This table summarises the density of states near the Fermi level and work function of 8 films with (10-10) faces that contain carbon. The values are not measured but were calculated with LDA in GPAW. The crystal structures had been relaxed beforehand with PBE.

| crystal | crystal structure | film | DOS within 0.2 eV of the Fermi level (states/eV per atom) | work function (eV) |
|---|---|---|---|---|
| TiNb3C2(10-10) | – | 11 Å, Ti at the surface | 0.828 | 3.20 |
| TaNb3C2(10-10) | – | 11 Å, Ta at the surface | 0.784 | 3.90 |
| Nb2C(10-10) | – | 11 Å, Nb at the surface | 0.720 | 3.56 |
| Nb3WC2(10-10) | – | 11 Å, W at the surface | 0.624 | 4.35 |
| TaVC2(10-10) | R-3m | 4.4 Å | 0.614 | 4.75 |
| Mo4AsC3(10-10) | – | 10 Å, As at the surface | 0.596 | 5.20 |
| Mo4PC3(10-10) | – | 10 Å, P at the surface | 0.537 | 5.28 |
| MoC(10-10) | – | 10 Å, C at the surface | 0.407 | 4.84 |

A higher density of states near the Fermi level is, for the most part, accompanied by a smaller work function. TaNb3C2(10-10) departs from this tendency. Its density of states near the Fermi level is higher than that of Nb2C(10-10) (0.784 states/eV per atom against 0.720 states/eV per atom), yet its work function is larger (3.90 eV against 3.56 eV).